**Calculated volume per atom and formation energy for crystals of space group C2/m that contain sulfur**

The volume per atom and formation energy in the following table were computed in the unnamed plane-wave code with rVV10, for 17 crystals of space group C2/m that contain sulfur. The mean atomic mass in the table is not a result of the calculations. It follows directly from the formula.

<table>
<tr><th>crystal</th><th>volume per atom (Å³)</th><th>formation energy (eV/atom)</th><th>mean atomic mass (u)</th></tr>
<tr><td>ZrTiS4</td><td>21.37</td><td>-1.55</td><td>45</td></tr>
<tr><td>HfVS4</td><td>20.40</td><td>-1.27</td><td>60</td></tr>
<tr><td>HfTaNb2S8</td><td>20.53</td><td>-1.27</td><td>67</td></tr>
<tr><td>TaMo2S6</td><td>19.41</td><td>-0.93</td><td>63</td></tr>
<tr><td>ZrSn2Se2S4</td><td>24.91</td><td>-0.74</td><td>68</td></tr>
<tr><td>Nb2Sn3S10</td><td>23.15</td><td>-0.73</td><td>58</td></tr>
<tr><td>PtSnS4</td><td>21.62</td><td>-0.50</td><td>74</td></tr>
<tr><td>MnPS4</td><td>20.89</td><td>-0.46</td><td>36</td></tr>
<tr><td>PtSn2Se2S4</td><td>23.35</td><td>-0.46</td><td>80</td></tr>
<tr><td>PdGeS3</td><td>22.02</td><td>-0.45</td><td>55</td></tr>
<tr><td>Pt2MoS6</td><td>20.43</td><td>-0.44</td><td>75</td></tr>
<tr><td>Ga4Te3S3</td><td>24.91</td><td>-0.32</td><td>76</td></tr>
<tr><td>Bi4Te3S3</td><td>32.29</td><td>-0.31</td><td>131</td></tr>
<tr><td>SiSI2</td><td>32.25</td><td>-0.24</td><td>78</td></tr>
<tr><td>Sb4Te3S3</td><td>30.42</td><td>-0.19</td><td>97</td></tr>
<tr><td>As4Te3S3</td><td>26.09</td><td>-0.04</td><td>78</td></tr>
<tr><td>H4C9SN2</td><td>10.53</td><td>0.04</td><td>11</td></tr>
</table>

- The smallest volume per atom belongs to H4C9SN2, at 10.53 Å³. The largest belongs to Bi4Te3S3, at 32.29 Å³.
- Looking down the columns, the crystals with the larger volume per atom usually also have the higher mean atomic mass.
- Nb2Sn3S10 and Pt2MoS6 go against this. The volume per atom of Nb2Sn3S10 is larger (23.15 Å³ against 20.43 Å³), but its mean atomic mass is lower than that of Pt2MoS6 (58 u against 75 u).
- The volume per atom rises steadily along the series As4Te3S3 26.09 Å³, Sb4Te3S3 30.42 Å³, Bi4Te3S3 32.29 Å³, in which one element descends its group of the periodic table.